## The calculated electron affinity, surface energy and band gap of a set of films that contain phosphorus

Here are 13 films that contain phosphorus, each with its electron affinity, surface energy and band gap as calculated using PBE in SIESTA.

| crystal | crystal structure | film | electron affinity (eV) | surface energy (J/m²) | band gap (eV) |
|---|---|---|---|---|---|
| AlGaInP3(11-20) | P3m1 | 6.0 Å | 4.74 | 0.75 | 0.7 |
| Ga3AsPN(11-20) | P3m1 | 5.6 Å | 4.25 | 0.51 | 0.8 |
| InP(10-10) | wurtzite | 14.5 Å | 4.11 | 0.55 | 0.9 |
| Ga5InAs3P3(10-10) | P31m | 18.1 Å | 3.78 | 0.51 | 1.1 |
| GaP(110) | zinc blende | 11.7 Å | 3.99 | 0.79 | 1.2 |
| CaCuP(11-20) | P6_3/mmc | 4.0 Å | 2.31 | 1.15 | 1.2 |
| Al2InP3(11-20) | P3m1 | 8.0 Å | 4.03 | 0.75 | 1.5 |
| Al6As5P(10-10) | P31m | 18.1 Å | 3.69 | 0.69 | 1.6 |
| In3AsPN(11-20) | P3m1 | 4.0 Å | 3.55 | 0.35 | 1.6 |
| Sr2PH(11-20) | P3m1 | 4.4 Å | 1.13 | 0.55 | 1.7 |
| AlP(10-10) | wurtzite | 6.7 Å | 3.73 | 0.82 | 1.9 |
| Al2In3P5(11-20) | R3m | 4.1 Å | 3.51 | 0.55 | 2.1 |
| AlPO4(001) | P2_1 | 4.5 Å | 2.60 | 0.50 | 5.6 |

Where the band gap is larger, the electron affinity is usually smaller. The trend is not without exceptions. The band gap of AlP(10-10) is larger than that of CaCuP(11-20), 1.9 eV compared with 1.2 eV, but the electron affinity of AlP(10-10) is larger: 3.73 eV against 2.31 eV. If the table is split in two, the 4 crystals that contain gallium average 4.19 eV in electron affinity, while the remaining ones average 3.18 eV.